We calculate the band gaps of 10 crystals of space group Imm2 that contain oxygen with PW91, using SIESTA, and collect the results in the table below. We take the structures from an earlier relaxation with PBE. The mean atomic mass needs no calculation, since the formula fixes it.

| crystal | mean atomic mass (u) | band gap (eV) |
|---|---|---|
| Zn2CuO3 | 40.4 | 0.00 |
| Si3GeO8 | 23.7 | 3.40 |
| Zn2CdO3 | 48.5 | 0.26 |
| HfAl2PbO6 | 53.6 | 3.04 |
| BaSrZr2O6 | 50.3 | 3.38 |
| MgZn2O3 | 33.8 | 1.55 |
| Zn2SnO3 | 49.6 | 0.43 |
| BaHfAl2O6 | 46.6 | 3.87 |
| SrHfAl2O6 | 41.6 | 4.05 |
| CaHfAl2O6 | 36.9 | 4.15 |

CaHfAl2O6 shows the largest band gap in the table, at 4.15 eV, while Zn2CuO3 has the smallest, at 0.00 eV. Across the table, mean atomic mass and band gap vary without a clear pattern between them.

Whether all of these crystals can be made remains open, since calculations of this kind do not show it. Some exist only on paper.